For 9 crystals of space group Pm-3m, the effective electron mass, density, Debye temperature and volume per atom were computed with LDA using SIESTA, and the results are collected in the following table.

```
crystal   electron mass (mₑ)  density (g/cm³)  elastic Debye temperature (K)  volume per atom (Å³)
Na4H3Cl                 0.44             1.66                          447.2                 16.28
CaMg3Se4                0.27             4.19                          382.5                 21.25
Ba3MgO4                 0.24             5.63                          365.9                 18.46
BaSr3F8                 0.50             4.76                          363.3                 16.05
Ba3SrF8                 0.56             5.11                          313.4                 17.65
Na4H3I                  0.45             2.18                          299.5                 21.14
Ca3SnTe4                0.08             5.07                          241.0                 30.70
BaSr3Cl8                0.37             3.45                          232.2                 27.41
Ba3SrCl8                0.44             3.70                          215.7                 29.33
```

When the crystals are compared in pairs, the one with the larger volume per atom usually has the lower Debye temperature. This does not hold for CaMg3Se4 compared with Ba3SrF8. With a larger volume per atom, 21.25 Å³ versus 17.65 Å³, CaMg3Se4 nonetheless has a higher Debye temperature, 382.5 K versus 313.4 K.

LDA usually gives volumes slightly smaller than measured, and therefore densities slightly too high.